### Table: mean nearest-neighbour distance and density, crystals that contain nitrogen

Calculated mean nearest-neighbour distance and density for 11 crystals that contain nitrogen (MACE-MPA-0, MACE). Unlike the other columns, the mean atomic mass follows from the formula alone.

| crystal | mean nearest-neighbour distance (Å) | mean atomic mass (u) | density (g/cm³) |
|---|---|---|---|
| AlGa3P2N2 (P3m1) | 2.093 | 40.76 | 4.331 |
| Ti2WMoC2N2 (Pm) | 2.159 | 53.45 | 8.753 |
| V2CN (P4/mmm) | 2.065 | 31.98 | 6.032 |
| B2PN (P4/mmm) | 2.042 | 16.65 | 3.199 |
| AgCSN (R3m) | 1.557 | 41.49 | 2.948 |
| Y2ScGaN4 (R3m) | 2.306 | 43.56 | 5.725 |
| Ga2InN3 (C222_1) | 2.003 | 49.38 | 6.322 |
| Al3Ga5N8 (Cm) | 1.921 | 33.85 | 4.969 |
| LiNO2 (Imm2) | 1.507 | 13.24 | 2.052 |
| Sc2C3N6 (C2/m) | 1.399 | 19.09 | 2.758 |
| Y3Sc2GaN6 (P3m1) | 2.324 | 42.53 | 5.512 |

Most crystals with a higher mean atomic mass have a higher density too, but the trend is not strict. AgCSN goes against this: its mean atomic mass is higher than that of V2CN (41.49 u against 31.98 u), yet its density of 2.948 g/cm³ is lower than the 6.032 g/cm³ of V2CN. The heavier atoms of AgCSN would raise its density, but a volume per atom of 23.367 Å³, against 8.803 Å³ for V2CN, more than offsets them. Hence AgCSN is the less dense. Ti2WMoC2N2 has the highest density, at 8.753 g/cm³. LiNO2 has the lowest, at 2.052 g/cm³.